**Crystals of four elements compared by effective electron mass and effective hole mass**

The table lists the effective electron mass and effective hole mass of 14 crystals of four elements, calculated with AK13 in VASP. All calculations used structures previously relaxed with r2SCAN.

```json
[
  {"crystal": "Ca3HfSnO7", "structure": "I4mm", "electron mass (mₑ)": 0.7, "hole mass (mₑ)": 1.570},
  {"crystal": "Zn2SiGeP4", "structure": "I-4", "electron mass (mₑ)": 0.6, "hole mass (mₑ)": 0.385},
  {"crystal": "Al2AgAuO4", "structure": "P-6m2", "electron mass (mₑ)": 0.6, "hole mass (mₑ)": 0.562},
  {"crystal": "YScAl2N4", "structure": "P2/m", "electron mass (mₑ)": 0.4, "hole mass (mₑ)": 0.525},
  {"crystal": "BeAg2SnS4", "structure": "I-4", "electron mass (mₑ)": 0.4, "hole mass (mₑ)": 1.216},
  {"crystal": "Lu4Cu4Se7S", "structure": "Imm2", "electron mass (mₑ)": 0.4, "hole mass (mₑ)": 1.457},
  {"crystal": "Al4Cu4Se7S", "structure": "Imm2", "electron mass (mₑ)": 0.3, "hole mass (mₑ)": 0.727},
  {"crystal": "ScAg2BiS4", "structure": "P2/m", "electron mass (mₑ)": 0.3, "hole mass (mₑ)": 0.303},
  {"crystal": "Zn2GePbP4", "structure": "I-4", "electron mass (mₑ)": 0.3, "hole mass (mₑ)": 0.212},
  {"crystal": "AlGa2As2P", "structure": "Imm2", "electron mass (mₑ)": 0.2, "hole mass (mₑ)": 0.284},
  {"crystal": "ZnAlSbTe", "structure": "R3m", "electron mass (mₑ)": 0.2, "hole mass (mₑ)": 0.269},
  {"crystal": "BeAu2SnS4", "structure": "I-4", "electron mass (mₑ)": 0.2, "hole mass (mₑ)": 0.694},
  {"crystal": "MgPbAsP", "structure": "I2_12_12_1", "electron mass (mₑ)": 0.2, "hole mass (mₑ)": 0.291},
  {"crystal": "AlIn2Sb2P", "structure": "P3m1", "electron mass (mₑ)": 0.1, "hole mass (mₑ)": 0.164}
]
```

The effective hole mass ranges from 0.164 mₑ for AlIn2Sb2P to 1.570 mₑ for Ca3HfSnO7. Crystals with a larger effective hole mass tend to have a larger effective electron mass. Al4Cu4Se7S and Zn2SiGeP4 run against this tendency. Although the effective hole mass of Al4Cu4Se7S is larger, 0.727 mₑ as against 0.385 mₑ, its effective electron mass (0.3 mₑ) is smaller than that of Zn2SiGeP4 (0.6 mₑ). Of the crystals in the table, 3 contain tin. Their mean effective hole mass is 1.160 mₑ, against 0.471 mₑ for the remaining crystals.